### A look at the band gap and effective electron mass of crystals that contain germanium

Using SIESTA 5.4.2 and AM05, I worked out the band gap and effective electron mass of 7 crystals that contain germanium. The results are gathered in the table. All structures were first relaxed with PBEsol, and the calculations start from those. Unlike the other values, the mean atomic mass comes straight from the chemical formula.

```
crystal	mean atomic mass (u)	band gap (eV)	electron mass (mₑ)
Si3Ge3N8 (R3)	30	3.1	0.4
Ge2PNO (Cc)	41	2.2	0.3
SiGeAs2O (Cc)	53	0.8	0.3
SiGeO4 (P-42_1m)	27	2.6	0.4
SiGe3Sn2N8 (C2/m)	43	0.9	0.2
Zn2GeSn2O8 (C2/m)	44	1.6	0.3
HfSi2GeO8 (Imm2)	36	2.5	0.4
```

I see a general tendency for the band gap to be smaller when the mean atomic mass is higher. It is a tendency, not a law. The rule does not hold for Si3Ge3N8 compared with SiGeO4. Its mean atomic mass is higher (30 u versus 27 u), but its band gap is larger (3.1 eV versus 2.6 eV). The band gaps range from 0.8 eV for SiGeAs2O up to 3.1 eV for Si3Ge3N8.

Measured band gaps are usually larger than those calculated with AM05.